**Table of formation energy, volume per atom and density for crystals of three elements**

Using PBEsol as implemented in VASP, the formation energy, volume per atom and density of 13 crystals of three elements were calculated. The results are shown below. The mean atomic mass is not a result of the calculations but follows directly from the formula.

\begin{tabular}{lrrrr}
\hline
crystal & formation energy (eV/atom) & mean atomic mass (u) & volume per atom (Å³) & density (g/cm³) \\
\hline
Sn6As3P (R-3m) & 0.183 & 97 & 29.39 & 5.469 \\
Al2BiP (P3m1) & -0.113 & 73 & 25.65 & 4.756 \\
Pb2P2S7 (C2) & -0.373 & 64 & 23.86 & 4.433 \\
In4Au3Sn (P4mm) & -0.087 & 146 & 21.75 & 11.155 \\
TaNb5P6 (R3) & -0.181 & 69 & 18.78 & 6.126 \\
MgCd3O4 (P-43m) & -1.426 & 53 & 15.07 & 5.860 \\
NiPtAs (P4/nmm) & -0.195 & 110 & 14.01 & 12.987 \\
WMoN (Imma) & -0.351 & 98 & 11.98 & 13.579 \\
LuScO3 (P-3m1) & -3.642 & 54 & 11.53 & 7.719 \\
W3SnO8 (R-3) & -1.745 & 67 & 11.49 & 9.609 \\
HfSn3O8 (Amm2) & -2.134 & 55 & 11.30 & 8.111 \\
Zn2CdO3 (I4/mmm) & -1.203 & 49 & 11.01 & 7.318 \\
W5MoN6 (Imm2) & -0.345 & 92 & 10.08 & 15.092 \\
\hline
\end{tabular}

Sn6As3P shows the highest formation energy in the table (0.183 eV/atom), while the lowest belongs to LuScO3 (-3.642 eV/atom). In general, the formation energy tends to be higher where the mean atomic mass is higher, though not in every case. Not every pair follows the pattern. For WMoN and Al2BiP, the mean atomic masses are 98 u and 73 u, so WMoN has the higher mean atomic mass, yet the formation energies are -0.351 eV/atom and -0.113 eV/atom, and the formation energy of WMoN is the lower one. Among the 5 crystals that contain oxygen, the formation energy averages -2.030 eV/atom, while the others average -0.183 eV/atom.